Here are 7 crystals of space group Cm with their bulk modulus, Young's modulus, mean nearest-neighbour distance and formation energy, calculated with MACE-MPA-0 using MACE 0.3.16.

| crystal | bulk modulus (GPa) | Young's modulus (GPa) | mean nearest-neighbour distance (Å) | formation energy (eV/atom) |
|---|---|---|---|---|
| Ti2TaN3 | 316.42 | 373.1 | 2.1506 | −1.3421 |
| Zn3Al2SnO8 | 164.16 | 158.8 | 1.9466 | −2.1587 |
| Sc3GaIn2N6 | 124.27 | 130.4 | 2.0727 | −0.8961 |
| Al5GaP3N3 | 108.88 | 114.8 | 2.0699 | −0.7049 |
| Si11Sn3C2 | 65.58 | 74.4 | 2.1961 | 0.2873 |
| Ga12BiSb4AsP6 | 55.27 | 69.9 | 2.4533 | −0.2228 |
| Cs4TeSe5 | 11.62 | 14.4 | 2.9649 | −0.8598 |

Where the mean nearest-neighbour distance is larger, the Young's modulus tends to be lower. Ti2TaN3 doesn't follow this. Its mean nearest-neighbour distance is larger than that of Al5GaP3N3 (2.1506 Å against 2.0699 Å), yet its Young's modulus, 373.1 GPa, is higher than the 114.8 GPa of Al5GaP3N3. The largest mean nearest-neighbour distance belongs to Cs4TeSe5 (2.9649 Å), while Zn3Al2SnO8 has the smallest (1.9466 Å).